Crystals that contain selenium: minimum direct gaps

So far, 9 crystals that contain selenium have been calculated with r2SCAN+rVV10 in VASP, and their minimum direct gaps are listed in the table. Relaxation of the structures had been done with PBEsol before this step. Unlike the other columns, the mean atomic mass comes from the formula and not from the calculations.

<table>
<tr><th>crystal</th><th>structure</th><th>mean atomic mass (u)</th><th>minimum direct gap (eV)</th></tr>
<tr><td>InAgSe2</td><td>I-42d</td><td>95.16</td><td>0.295</td></tr>
<tr><td>CaSe3C</td><td>R-3c</td><td>57.80</td><td>1.329</td></tr>
<tr><td>Cd4Te2SeS</td><td>Pm</td><td>101.98</td><td>0.558</td></tr>
<tr><td>Ga2Se3</td><td>P6_122</td><td>75.27</td><td>1.635</td></tr>
<tr><td>Mg2Pb3SeS4</td><td>Imm2</td><td>87.74</td><td>1.389</td></tr>
<tr><td>Rb2Se</td><td>antifluorite</td><td>83.30</td><td>2.499</td></tr>
<tr><td>Zn2TeSe</td><td>P2</td><td>84.33</td><td>1.037</td></tr>
<tr><td>WSe3</td><td>P4/mbm</td><td>105.19</td><td>0.814</td></tr>
<tr><td>BaSe3</td><td>P-42_1m</td><td>93.56</td><td>1.355</td></tr>
</table>

Among these crystals, Rb2Se has the largest minimum direct gap (2.499 eV) and InAgSe2 the smallest (0.295 eV). In general, the mean atomic mass is lower where the minimum direct gap is larger, with some exceptions. Against this trend, Mg2Pb3SeS4 has a larger minimum direct gap than CaSe3C (1.389 eV and 1.329 eV), but its mean atomic mass of 87.74 u is higher than the 57.80 u of CaSe3C. Another exception concerns WSe3 and InAgSe2. With 0.814 eV against 0.295 eV, WSe3 has the larger minimum direct gap of the two, but its mean atomic mass (105.19 u) is higher than that of InAgSe2 (95.16 u). With almost equal minimum direct gaps, 1.329 eV for CaSe3C and 1.355 eV for BaSe3, the two still differ in mean atomic mass: 57.80 u against 93.56 u.